Calculated values of band gaps for 18 crystals of four elements follow. Method: PBE0, program: VASP. The calculations used structures previously relaxed with r2SCAN. Mean atomic mass comes from the formula, not from the calculations.

```
crystal      structure  band gap (eV)  mean atomic mass (u)
ZrHfTi2O8           Cm            5.2                 41.12
Ba2ZrTiO6         Pmm2            4.6                 50.97
HfTiPb3O7         I4mm            3.4                 80.00
Si2GePbO8         P3m1            3.4                 38.67
Sc4GaIn3N8          Pm            2.9                 44.13
Hf2WMoO10           Pm            2.8                 56.91
Sr2SnPbO6         I4/m            2.7                 59.71
Zn2AlAgO4        I-42m            2.6                 41.20
CdCu2SiSe4       I-42m            2.2                 72.93
MgAg2SnS4         Ama2            2.1                 60.87
ZnAg2SnS4         Ama2            1.8                 66.01
Ga4In2As3P3         Cm            1.7                 68.85
Hg2PbTe2Se          Cm            1.7                157.09
CuSiSbS            R3m            1.7                 61.36
BaSrHgP2        Cmc2_1            1.6                 97.50
ZnSnSbP             Cc            1.6                 84.21
CdHgSeS          I-4m2            1.5                106.01
CdHgTeS           Pmm2            1.2                118.16
```

A larger band gap tends to go with a lower mean atomic mass in this set. The trend breaks for HfTiPb3O7 and MgAg2SnS4. Although the band gap of HfTiPb3O7 is larger, at 3.4 eV against 2.1 eV, its mean atomic mass of 80.00 u is higher than the 60.87 u of MgAg2SnS4. CdCu2SiSe4 is another exception. Its band gap is larger than that of CuSiSbS (2.2 eV against 1.7 eV), yet its mean atomic mass is higher than that of CuSiSbS (72.93 u against 61.36 u). For the remaining entries the mean band gap is 2.1 eV, against 4.4 eV for the 3 that contain titanium. The band gap ranges from 1.2 eV for CdHgTeS to 5.2 eV for ZrHfTi2O8.

Whether every crystal here can actually be made is not settled by these calculations, and some are known only on paper.